Density of states near the Fermi level, volume per atom and density of crystals that contain ruthenium

The following table holds calculated density of states near the Fermi level, volume per atom and density for 16 crystals that contain ruthenium. We run all calculations with HISS in the unnamed code.

\begin{tabular}{lrrrr}
\hline
crystal & structure & DOS within 0.2 eV of the Fermi level (states/eV per atom) & volume per atom (Å³) & density (g/cm³) \\
\hline
Al7Ru & Cmmm & 0.372 & 14.894 & 4.04 \\
Al2Ru & Cmcm & 0.219 & 13.487 & 6.36 \\
RuO2 & rutile & 0.090 & 10.152 & 7.25 \\
Ti5Ru3 & P4/mmm & 0.490 & 14.725 & 7.65 \\
Ti2RuMoN2 & Imm2 & 0.226 & 11.273 & 7.88 \\
AlRu & CsCl type & 0.550 & 13.003 & 8.18 \\
RuSi & Pnma & 0.361 & 13.054 & 8.21 \\
Ru4SiGe & P4/mmm & 0.802 & 14.624 & 9.56 \\
RuSn2 & I4/mcm & 0.422 & 18.975 & 9.87 \\
Ti3Ru2W & P4/mmm & 0.427 & 14.699 & 9.97 \\
Cu2Ru & CdI2 type & 0.439 & 12.454 & 10.14 \\
NbRu3 & P6\_3/mmc & 0.789 & 14.129 & 11.64 \\
Ru3Mo & P6\_3/mmc & 0.752 & 13.535 & 12.24 \\
Ru3W & P6\_3/mmc & 0.834 & 13.662 & 14.80 \\
IrRu3 & P6\_3/mmc & 0.636 & 13.185 & 15.60 \\
PtRu2 & Immm & 0.546 & 13.687 & 16.06 \\
\hline
\end{tabular}

The table shows a tendency for density and density of states near the Fermi level to rise together. The tendency does not hold for PtRu2 and Ru4SiGe. With 16.06 g/cm³ against 9.56 g/cm³, PtRu2 has the higher density, yet its density of states near the Fermi level (0.546 states/eV per atom) is lower than that of Ru4SiGe (0.802 states/eV per atom). The table places PtRu2 at one end of the density range, with 16.06 g/cm³, and Al7Ru at the other, with 4.04 g/cm³.